Below are 9 films with (100) faces that contain nitrogen. For each one, Quantum ESPRESSO calculations at the PBEsol level give the mean nearest-neighbour distance, surface energy, electron affinity and ionisation energy shown.

| crystal | crystal structure | film | mean nearest-neighbour distance (Å) | surface energy (J/m²) | electron affinity (eV) | ionisation energy (eV) |
|---|---|---|---|---|---|---|
| Al2GaN3(100) | Cmc2_1 | 4.7 Å | 1.8334 | 2.510 | 3.7 | 5.5 |
| TaNO(100) | P2_1/c | 4.9 Å | 1.9538 | 1.244 | 5.5 | 6.6 |
| ZrBN2Cl(100) | I-4m2 | 5.9 Å | 1.7409 | 0.769 | 4.2 | 6.0 |
| La2BiN(100) | P4/nmm | 9.5 Å | 2.5122 | 0.849 | 2.5 | 3.0 |
| YSc2InN4(100) | I-4m2 | 11.5 Å | 2.2161 | 1.060 | 2.8 | 3.8 |
| Sc3Al2N5(100) | C2/m | 17.6 Å | 2.0481 | 3.099 | 3.2 | 4.1 |
| Sc5InN6(100) | C2/m | 14.3 Å | 2.1588 | 2.855 | 3.4 | 3.5 |
| YScInN3(100) | C2/m | 9.8 Å | 2.1489 | 2.267 | 2.5 | 3.3 |
| YSc4N5(100) | C2/m | 9.3 Å | 2.0877 | 3.031 | 3.2 | 3.8 |

The 5 crystals that contain scandium have a mean electron affinity of 3.0 eV. The others average 4.0 eV. As the ionisation energy rises, the electron affinity tends to rise too. YSc2InN4(100) does not fit this tendency: its ionisation energy is higher than that of Sc5InN6(100) (3.8 eV against 3.5 eV), yet its electron affinity is smaller, 2.8 eV against 3.4 eV.